Films with (100) faces that contain gallium and their work function and density of states near the Fermi level

The table below lists the work function and density of states near the Fermi level of 7 films with (100) faces that contain gallium, calculated with LDA in CP2K. The structures themselves were relaxed with PBEsol, not with the method used for the values.

| crystal | crystal structure | film | work function (eV) | DOS within 0.2 eV of the Fermi level (states/eV per atom) |
|---|---|---|---|---|
| Ga3SbS4(100) | I4/mmm | 13.5 Å | 4.422 | 0.37 |
| Al16Ga2In3(100) | – | 14 Å, Ga at the surface | 4.258 | 0.42 |
| MgMn2GaGe2(100) | – | 8 Å, Ga at the surface | 4.579 | 0.54 |
| MnGaNi2(100) | I4/mmm | 3.7 Å | 4.325 | 0.58 |
| GaNi2Sb(100) | Pmn2_1 | 7.3 Å | 4.679 | 0.73 |
| TiGa3(100) | I4/mmm | 7.5 Å | 4.551 | 0.73 |
| Zr3Ga2(100) | P4/mbm | 10.9 Å | 3.968 | 1.27 |

GaNi2Sb(100) has the largest work function, 4.679 eV, and Zr3Ga2(100) the smallest, 3.968 eV. There is no clear tendency between density of states near the Fermi level and work function among these crystals.